## Distance to the site's neighbours, change in volume per atom and gap between filled and empty levels of nitrogen-doped crystals that contain phosphorus

Below are the distance to the site's neighbours, change in volume per atom and gap between filled and empty levels of 6 nitrogen-doped crystals that contain phosphorus. All values come from PBE calculations run in the unnamed plane-wave code.

| crystal | crystal structure | defect | mean distance to neighbours (Å) | change in volume (%) | gap between filled and empty levels (eV) |
|---|---|---|---|---|---|
| Al4SbAs2P | P-42m | N-doped, cell of 64 atoms | 2.036 | -1.964 | 0.42 |
| GaAlP2 | R3m | N-doped, cell of 28 atoms | 1.974 | -4.503 | 0.66 |
| Ga5InP6 | Cm | N-doped, cell of 24 atoms | 2.141 | -4.054 | 0.05 |
| SnP2O7 | P-1 | N-doped, cell of 40 atoms | 1.625 | 0.211 | 1.04 |
| Ca4P2O | I4/mmm | N-doped, cell of 35 atoms | 2.266 | 0.615 | 0.00 |
| AlGa2In3P6 | Cm | N-doped, cell of 36 atoms | 2.197 | -2.801 | 0.68 |

At 1.04 eV, the gap between filled and empty levels of N-doped SnP2O7 is the largest in the table. The smallest is that of N-doped Ca4P2O, at 0.00 eV. A larger gap between filled and empty levels is, as a rule, accompanied by a smaller distance to the site's neighbours. Compare N-doped AlGa2In3P6 and N-doped Al4SbAs2P: the gap between filled and empty levels is 0.68 eV for N-doped AlGa2In3P6 and 0.42 eV for N-doped Al4SbAs2P, while the distance to the site's neighbours is 2.197 Å and 2.036 Å. So the crystal with the larger gap between filled and empty levels here has the larger distance to the site's neighbours.